# Data on mean nearest-neighbour distance and surface energy for films that contain germanium

Listed below are 12 films that contain germanium with their mean nearest-neighbour distance and surface energy, all calculated with MACE-MPA-0 in MACE.

```
crystal,crystal structure,film,mean nearest-neighbour distance (Å),surface energy (J/m²)
YCo2Ge2(100),I4/mmm,3.9 Å,2.4190,1.554
CrWSi2Ge2(010),Amm2,6.9 Å,2.5573,1.387
NiGe(010),Pnma,5.1 Å,2.3488,1.370
Si3GeC2(100),Imm2,9.6 Å,1.9660,1.286
Pt2SiGe(010),P2_1/m,5.5 Å,2.4304,1.200
Y2HfGeO7(010),Cm,13.9 Å,1.9249,1.200
NiPdGe2(100),Pmn2_1,7.1 Å,2.4154,1.149
CoIrGe2(001),P2_1,9.6 Å,2.4311,1.126
CaLi2GeO4(100),I-42m,12.8 Å,1.9017,0.991
Cu2GeS3(100),Imm2,7.5 Å,2.2382,0.350
CuAgGeSe3(010),Cm,4.1 Å,2.3920,0.193
GeTe(100),Pnma,12.0 Å,2.7911,0.096
```

Sorted by surface energy, the crystals fall in no recognizable order of mean nearest-neighbour distance. Values of mean nearest-neighbour distance range from 1.9017 Å for CaLi2GeO4(100) up to 2.7911 Å for GeTe(100).